**Density of states near the Fermi level, density and mean nearest-neighbour distance computed for crystals of three elements**

The table lists the density of states near the Fermi level, density and mean nearest-neighbour distance of 16 crystals of three elements, as calculated with PBEsol in VASP 6.6.1. Values of the mean atomic mass derive from the formula rather than from the calculations.

| crystal | DOS within 0.2 eV of the Fermi level (states/eV per atom) | mean atomic mass (u) | density (g/cm³) | mean nearest-neighbour distance (Å) |
|---|---|---|---|---|
| TaAlNi2 (Heusler) | 0.58 | 81 | 10.42 | 2.5633 |
| Ti5C2N3 (I4/mmm) | 0.33 | 31 | 5.32 | 2.1142 |
| LaFeGe3 (I4mm) | 0.49 | 83 | 7.50 | 2.4532 |
| MnFe4Co (Pm) | 1.18 | 56 | 8.63 | 2.4068 |
| V6PdPt (Pm-3) | 1.40 | 76 | 9.40 | 2.4394 |
| Rb3Lu2P3 (R-3m) | 0.44 | 87 | 3.65 | 2.9229 |
| NiIrSi (half-Heusler) | 0.81 | 93 | 11.20 | 2.3772 |
| GaSb3As4 (P3m1) | 0.33 | 92 | 5.31 | 2.6768 |
| PrFeNi4 (P-6m2) | 2.48 | 72 | 9.03 | 2.4723 |
| AlAuTe2 (R3m) | 0.21 | 120 | 6.59 | 2.6373 |
| Cd2Sn2C3 (R3m) | 0.21 | 71 | 7.13 | 2.2155 |
| NbMnN (I4_1md) | 0.57 | 54 | 7.89 | 1.9978 |
| Zn3Pt3Bi2 (Pmm2) | 0.40 | 150 | 13.73 | 2.6246 |
| TaNbSi2 (P4/mmm) | 0.63 | 83 | 8.26 | 2.5491 |
| CoAsO3 (R3c) | 0.25 | 36 | 5.84 | 1.9020 |
| Al2Os6C (P4/mmm) | 0.97 | 134 | 16.58 | 2.3108 |

Averaged over the 3 crystals that contain iron, the density of states near the Fermi level is 1.38 states/eV per atom. Over the other crystals it is 0.55 states/eV per atom. The density of states near the Fermi level mostly increases along with the density. This does not hold for Cd2Sn2C3 and Rb3Lu2P3. The density of Cd2Sn2C3 is higher, 7.13 g/cm³ against 3.65 g/cm³, while its density of states near the Fermi level is lower, 0.21 states/eV per atom against 0.44 states/eV per atom.